Using GPAW 26.7.0 and r2SCAN, we obtained the ionisation energy, band gap and electron affinity of 11 films that contain oxygen, listed in the table that follows.

| crystal | crystal structure | film | ionisation energy (eV) | band gap (eV) | electron affinity (eV) |
|---|---|---|---|---|---|
| SrWO4(001) | I4_1/a | 5.9 Å | 7.378 | 4.933 | 2.445 |
| ZrSiO4(110) | I4_1/amd | 9.4 Å | 8.130 | 4.719 | 3.411 |
| Y2Si2O7(010) | P2_1/c | 5.4 Å | 6.388 | 4.301 | 2.086 |
| ZrTiO4(010) | P2_1/m | 7.7 Å | 7.695 | 4.244 | 3.451 |
| HfTiO4(100) | Pmma | 3.9 Å | 7.392 | 3.181 | 4.212 |
| BaO2(001) | I4/mmm | 3.4 Å | 4.392 | 3.064 | 1.328 |
| SnO2(100) | Pbcn | 9.5 Å | 8.289 | 1.722 | 6.567 |
| ZnCdO2(11-20) | R3m | 5.1 Å | 5.728 | 1.307 | 4.421 |
| Ag2O(111) | Pn-3m | 5.6 Å | 5.394 | 0.841 | 4.553 |
| CuBiSeO(100) | P4/nmm | 7.8 Å | 4.333 | 0.710 | 3.623 |
| HfNbO4(100) | P-42_1m | 9.6 Å | 4.361 | 0.558 | 3.803 |

SrWO4(001) has the largest band gap in the table, at 4.933 eV, and HfNbO4(100) has the smallest band gap, at 0.558 eV. The band gap and the ionisation energy largely go together in this set: a larger band gap usually comes with a higher ionisation energy. One departure concerns SrWO4(001) and SnO2(100). With 4.933 eV, SrWO4(001) has a larger band gap than SnO2(100) with 1.722 eV, but its ionisation energy is lower: 7.378 eV compared with 8.289 eV. Y2Si2O7(010) and HfTiO4(100) form a further exception. At 4.301 eV, Y2Si2O7(010) has a larger band gap than HfTiO4(100), which reaches 3.181 eV. Its ionisation energy, however, is lower than that of HfTiO4(100), with 6.388 eV against 7.392 eV.